Let us work through a set of 14 crystals that contain phosphorus. Their volume per atom and density were calculated with SevenNet at the SevenNet-0 level and are listed below. One column is different: the mean atomic mass is simply taken from the formula of each crystal.

\begin{tabular}{lrrr}
\hline
crystal & volume per atom (Å³) & density (g/cm³) & mean atomic mass (u) \\
\hline
TaP (WC type) & 15.9 & 11.1 & 105.96 \\
In8Sb3As2P3 (Pm) & 30.8 & 5.1 & 95.41 \\
In5As3P2 (R3m) & 28.2 & 5.1 & 86.08 \\
Ga2In2SbP3 (Pm) & 25.3 & 4.8 & 72.97 \\
GaInAsP (P3m1) & 24.9 & 4.8 & 72.61 \\
AlIn3AsP3 (Aem2) & 25.5 & 4.4 & 67.41 \\
Ga2In3P5 (I-4m2) & 24.0 & 4.4 & 63.88 \\
Ga5As3P2 (R3m) & 22.5 & 4.7 & 63.53 \\
Ga3InP4 (Pm) & 22.1 & 4.2 & 55.99 \\
Al2In3P5 (I-4m2) & 23.9 & 3.8 & 55.33 \\
CuGeP2 (R3m) & 19.4 & 4.2 & 49.53 \\
Al2GaInP4 (R3m) & 22.1 & 3.4 & 45.30 \\
Cr2PCl (P-4m2) & 20.5 & 3.4 & 42.60 \\
GaPO4 (C222\_1) & 15.1 & 3.0 & 27.45 \\
\hline
\end{tabular}

Reading down the density column, TaP has the highest value at 11.1 g/cm³, and GaPO4 has the lowest at 3.0 g/cm³. Now compare mean atomic mass with density. On the whole, the crystals with a higher mean atomic mass are also the ones whose density is higher.

An exception appears with AlIn3AsP3 and Ga5As3P2. Although AlIn3AsP3 has the higher mean atomic mass (67.41 u against 63.53 u), its density of 4.4 g/cm³ is lower than the 4.7 g/cm³ of Ga5As3P2. Density is mean atomic mass over volume per atom. The atoms of AlIn3AsP3 are heavier, but they also take up more room (25.5 Å³ against 22.5 Å³ for Ga5As3P2), and that makes AlIn3AsP3 the less dense one.